Calculated densities of states near the Fermi level for crystals that contain gallium

For 9 crystals that contain gallium, the table gives the densities of states near the Fermi level. These values come from calculations with v2-sregTM, carried out in VASP. The geometry of each crystal comes from an earlier relaxation with r2SCAN. Unlike the other columns, the mean atomic mass needs no calculation beyond the chemical formula.

| crystal | structure | DOS within 0.2 eV of the Fermi level (states/eV per atom) | mean atomic mass (u) |
|---|---|---|---|
| TiGaO3 | R3c | 0.6 | 33 |
| Ga3BAs3N | Cm | 0.1 | 57 |
| AlGa3As3N | P3m1 | 0.1 | 59 |
| Mn4Ga5Ni | P4/mmm | 0.5 | 63 |
| MnGa4 | Im-3m | 0.3 | 67 |
| Ga2Cu | P4/mmm | 0.3 | 68 |
| GaBSbAs | Pmm2 | 0.0 | 69 |
| Ga3BSb3N | Cm | 0.2 | 75 |
| HfZn3Ga3 | R-3m | 0.3 | 83 |

The highest density of states near the Fermi level in the table belongs to TiGaO3, at 0.6 states/eV per atom, and the lowest to GaBSbAs, at 0.0 states/eV per atom. In this set, the density of states near the Fermi level does not follow the mean atomic mass in any recognisable way. With mean atomic masses of 68 u and 69 u, Ga2Cu and GaBSbAs are nearly level, whereas their densities of states near the Fermi level of 0.3 states/eV per atom and 0.0 states/eV per atom are not.